# Crystals that contain silicon and their maximum zone-centre phonon frequency without LO shift and electronic permittivity

All entries are calculated values: the maximum zone-centre phonon frequency without LO shift and electronic permittivity of 14 crystals that contain silicon, computed with r2SCAN using the unnamed plane-wave code.

| crystal | structure | max. phonon at Γ, no LO shift (cm⁻¹) | electronic relative permittivity |
|---|---|---|---|
| SiSe2 | P3_221 | 437 | 6.70 |
| Cd2SiSnP4 | I-4 | 455 | 10.10 |
| SiS2 | P3_221 | 544 | 5.39 |
| SiS2 | I-42d | 546 | 4.85 |
| SiPbO3 | cubic perovskite | 562 | 5.44 |
| SiC | zinc blende | 798 | 6.52 |
| Li2SiF6 | P321 | 803 | 1.93 |
| SiGeO4 | I4_1md | 914 | 3.60 |
| SiC | P6_3mc | 929 | 6.62 |
| SiO2 | rutile | 957 | 3.26 |
| ZrSi3Ge2N8 | Cc | 1024 | 4.75 |
| Si2N2O | Cmc2_1 | 1081 | 3.19 |
| HfSiO4 | F-43m | 1085 | 2.16 |
| SiO2 | P3_221 | 1163 | 2.38 |

A higher maximum zone-centre phonon frequency without LO shift is, for most entries, accompanied by a lower electronic permittivity. The trend does not hold for SiC (P6_3mc) and SiS2 (I-42d). Although the maximum zone-centre phonon frequency without LO shift of SiC (P6_3mc), 929 cm⁻¹, is higher than that of SiS2 (I-42d), 546 cm⁻¹, the electronic permittivity of SiC (P6_3mc) (6.62) is higher than that of SiS2 (I-42d) (4.85). SiC (zinc blende) and Li2SiF6 have nearly the same maximum zone-centre phonon frequency without LO shift (798 cm⁻¹ and 803 cm⁻¹) but clearly different electronic permittivities (6.52 and 1.93).